### Crystals that contain titanium: net spin moments per atom

The rows hold 11 crystals that contain titanium. Their net spin moments per atom are calculated values, obtained with HSE06 in the unnamed plane-wave code. Before these calculations, each structure was relaxed with r2SCAN. Unlike the other values, mean atomic mass is taken directly from the formula.

| crystal | net moment per atom (μB) | mean atomic mass (u) |
|---|---|---|
| TiAlAg2 (P4/mmm) | 0.368 | 72.6 |
| TiRuPb2O6 (I4/m) | 0.200 | 65.9 |
| TiTa2CrO8 (Imm2) | 0.333 | 49.1 |
| HfTi2WO8 (Cmmm) | 0.167 | 48.8 |
| HfTi2TaO8 (Pm) | 0.083 | 48.6 |
| HfTiMo2O8 (P2/m) | 0.333 | 45.5 |
| HfTi2RuO8 (Pm) | 0.167 | 41.9 |
| HfTi2MoO8 (Cmmm) | 0.167 | 41.5 |
| TiRuO4 (Cmmm) | 0.333 | 35.5 |
| TiCoF6 (Fm-3m) | 0.375 | 27.6 |
| TiV7O16 (P1) | 0.292 | 27.5 |

TiCoF6 has the largest net spin moment per atom in the table, 0.375 μB. HfTi2TaO8 has the smallest net spin moment per atom, 0.083 μB. The net spin moment per atom does not follow the mean atomic mass in any clear way. The mean net spin moment per atom is 0.183 μB for the 5 crystals that contain hafnium, and 0.317 μB for the rest. The mean atomic mass of TiTa2CrO8 is 49.1 u, that of HfTi2WO8 is 48.8 u, nearly the same. The net spin moment per atom is 0.333 μB for TiTa2CrO8 but 0.167 μB for HfTi2WO8.